**Band gaps of crystals that contain germanium**

I calculated the band gaps of 8 crystals that contain germanium with mBJ, using VASP, and collect the results in the table below. All calculations start from structures that I relaxed previously with r2SCAN+rVV10. The mean atomic mass follows from the formula and does not depend on the calculations.

```
crystal,band gap (eV),mean atomic mass (u)
GeSnTeSe (Pmc2_1),0.7,99
GeSnO2 (P4mm),0.8,56
GeSe (Pnma),1.2,76
Ge4Se3S (Pm),1.3,70
Ge2OF2 (C2/m),3.8,40
GeSnPb2F8 (P4mm),4.3,63
Sr2GeSnF8 (P4mm),4.6,43
Ca2GeSnF8 (P4mm),4.6,35
```

Splitting the table, the 4 crystals that contain fluorine average 4.3 eV in band gap, while the others average 1.0 eV. As a rule, though not without exception, a crystal with a higher mean atomic mass has a smaller band gap here. The trend breaks down for Ge4Se3S relative to GeSnO2. Its mean atomic mass is higher, at 70 u against 56 u, but its band gap is larger, at 1.3 eV against 0.8 eV.